### Crystals of space group P6_3mc: bulk modulus, transverse speed of sound, volume per atom and density

The table below lists the bulk modulus, transverse speed of sound, volume per atom and density of 12 crystals of space group P6_3mc, all of which were calculated with PET-OMat-S in UPET.

| crystal | bulk modulus (GPa) | transverse speed of sound (km/s) | volume per atom (Å³) | density (g/cm³) |
|---|---|---|---|---|
| ZrTiRe4 | 251.59 | 2.03 | 17.01 | 14.38 |
| TiRuWC | 243.45 | 3.07 | 12.87 | 11.12 |
| NbSiC2 | 183.80 | 4.01 | 12.50 | 4.81 |
| TaAlMoC | 177.25 | 3.29 | 14.05 | 9.33 |
| VGaC2 | 154.50 | 3.19 | 12.10 | 4.96 |
| Si2PbC3 | 150.96 | 4.11 | 12.99 | 6.38 |
| SiGe | 72.83 | 3.76 | 21.95 | 3.81 |
| La4CdS6O | 67.16 | 2.29 | 22.81 | 5.32 |
| ZnHgS2 | 57.90 | 1.97 | 23.42 | 5.85 |
| SiSn | 51.86 | 2.83 | 27.98 | 4.36 |
| CaGe2 | 49.05 | 2.88 | 24.12 | 4.25 |
| Cs6ZnSe4 | 14.63 | 1.34 | 42.51 | 4.19 |

Crystals with a larger volume per atom tend to have a lower transverse speed of sound, although this is a general tendency and not a strict rule. An example that breaks the trend is Si2PbC3, whose volume per atom of 12.99 Å³ is larger than the 12.10 Å³ of VGaC2, but whose transverse speed of sound of 4.11 km/s is higher than the 3.19 km/s of VGaC2. The 4 crystals that contain silicon have a mean transverse speed of sound of 3.68 km/s, compared with 2.51 km/s for the rest.